# Crystals that contain bromine: calculated density, volume per atom and band gap

The values in the table were obtained from GFN1-xTB calculations in tblite and cover the density, volume per atom and band gap of 13 crystals that contain bromine. The column for mean atomic mass was filled in from the formulas, not from the calculations.

```
crystal,structure,density (g/cm³),volume per atom (Å³),band gap (eV),mean atomic mass (u)
Cu2BrCl,Cm,4.45,22.600,1.98,60.61
CuBr,rock salt,5.98,19.917,1.37,71.72
CuAg3Br4,Pm-3m,6.13,23.927,1.56,88.35
Ag2IBr,Imma,6.49,27.016,1.57,105.64
CuAgBr2,P-4m2,4.95,27.787,2.11,82.81
AgBr,zinc blende,4.93,31.627,2.61,93.89
CuAgBr2,P4/mmm,6.06,22.679,1.34,82.81
Ag4BrCl3,P4/mmm,6.44,19.901,0.77,77.22
Ag2BrCl,P3m1,4.64,29.633,2.49,82.77
Ag2IBr,Imm2,6.48,27.053,1.50,105.64
Ag2IBr,P4/mmm,6.48,27.069,1.44,105.64
Ag2IBr,P4mm,5.98,29.340,2.44,105.64
LiAg3Br4,C2/m,5.75,23.476,1.99,81.27
```

A larger volume per atom tended to go with a larger band gap in this set. Ag2IBr (P4/mmm) did not follow this tendency. Its volume per atom was larger than that of Cu2BrCl (27.069 Å³ against 22.600 Å³), yet its band gap was smaller, at 1.44 eV against 1.98 eV. Another exception was found for Ag2IBr (Imm2) and LiAg3Br4. Although the volume per atom of Ag2IBr (Imm2) was larger (27.053 Å³, compared with 23.476 Å³ for LiAg3Br4), its band gap of 1.50 eV was smaller than the 1.99 eV of LiAg3Br4. We compared the 5 crystals that contain copper with the rest: their mean volume per atom was 23.382 Å³, compared with 26.889 Å³ for the others. Of the crystals in the table, AgBr had the largest volume per atom, at 31.627 Å³, and Ag4BrCl3 the smallest volume per atom, at 19.901 Å³.